Calculations with PBE in VASP 6.6.1 give the work function and density of states near the Fermi level of 15 films with (100) faces, collected in the table below. These values rest on structures that had already been relaxed with a different method, PBEsol.

```
crystal	crystal structure	film	work function (eV)	DOS within 0.2 eV of the Fermi level (states/eV per atom)
Rh5Ru(100)	C2/m	11.3 Å	4.931	1.25
Pt2SiGe(100)	Pmn2_1	3.6 Å	4.870	0.46
VReSi2Sn2(100)	–	8 Å, Sn at the surface	4.682	0.67
HfCo2Si2(100)	I4/mmm	3.7 Å	4.678	0.83
Si2Ge3C(100)	Imm2	7.2 Å	4.635	0.20
Ti2CoIrSi4(100)	–	8 Å, Co at the surface	4.629	0.66
CuAu3Sn4(100)	C2/m	16.1 Å	4.503	0.44
TiNbSi2Ge2(100)	C2	4.3 Å	4.329	0.51
Al4CuPt(100)	I422	12.2 Å	4.271	0.41
TiGeSb(100)	P4/nmm	5.5 Å	4.250	0.90
PdPtSn8(100)	C222	12.9 Å	4.184	0.53
Ti2Ge2BiSb(100)	–	7 Å, Bi at the surface	4.049	0.79
TiMo6(100)	C2/m	8.9 Å	4.027	0.73
TiGe2(100)	Fddd	3.8 Å	3.992	0.67
NbMo(100)	P2/m	9.3 Å	3.716	0.67
```

Knowing the density of states near the Fermi level of a crystal here says little about its work function. Looking at density of states near the Fermi level alone, Rh5Ru(100) leads with 1.25 states/eV per atom, and Si2Ge3C(100) trails with 0.20 states/eV per atom.